These 15 crystals that contain tin are listed with their elastic constant C13, shear modulus and elastic constant C12, which we calculated with r2SCAN in the unnamed plane-wave code. The formula alone gives the mean atomic mass. It does not depend on the calculations.

\begin{tabular}{lrrrr}
\hline
crystal & C13 (GPa) & shear modulus (GPa) & C12 (GPa) & mean atomic mass (u) \\
\hline
WSn2 (P6\_422) & 101.10 & 77.49 & 76.2 & 140 \\
InRuSn4 (I4/mcm) & 52.53 & 17.24 & 41.4 & 115 \\
CuAgSn (I4/mmm) & 69.45 & 17.29 & 39.9 & 97 \\
Ni2CuSn3 (R-3c) & 84.86 & 48.70 & 98.3 & 90 \\
CoNiSn2 (P4/mmm) & 113.37 & 15.59 & 123.8 & 89 \\
Sn4Se3S5 (R3m) & 17.91 & 27.19 & 25.0 & 73 \\
Hf3Sn3N8 (P-6) & 94.12 & 24.37 & 123.2 & 72 \\
SrSn2PbO6 (P4/mmm) & 96.50 & 97.12 & 96.6 & 63 \\
ZrSn3S8 (R-3m) & 19.32 & 27.11 & 25.3 & 59 \\
ZnSnPF (P4/mmm) & 40.85 & 22.13 & 33.1 & 59 \\
SnO2 (I-42d) & 10.53 & 5.84 & 0.8 & 50 \\
Cu2SiSnP4 (I-4) & 76.64 & 24.30 & 88.2 & 50 \\
CaSnO2 (P4mm) & 17.44 & 13.54 & 77.0 & 48 \\
SnSiO4 (P-42\_1m) & 169.03 & 141.38 & 176.3 & 35 \\
PdSnH6 (R-3) & 8.53 & 20.48 & -15.2 & 29 \\
\hline
\end{tabular}

- Sort by elastic constant C13 and the elastic constant C12 mostly climbs along, though a few crystals step out of line.
- Take WSn2 and Ni2CuSn3: the elastic constant C13 is higher for WSn2 (101.10 GPa against 84.86 GPa), but the elastic constant C12 is lower (76.2 GPa against 98.3 GPa).
- CuAgSn and CaSnO2 likewise go against the tendency. Although CuAgSn has a higher elastic constant C13 than CaSnO2 (69.45 GPa and 17.44 GPa), the elastic constant C12 of CuAgSn is lower (39.9 GPa and 77.0 GPa).
- The elastic constant C13 spans from PdSnH6, at 8.53 GPa, to SnSiO4, at 169.03 GPa.

Calculations of this kind cannot show whether each of these crystals can be made, and some of them exist only on paper.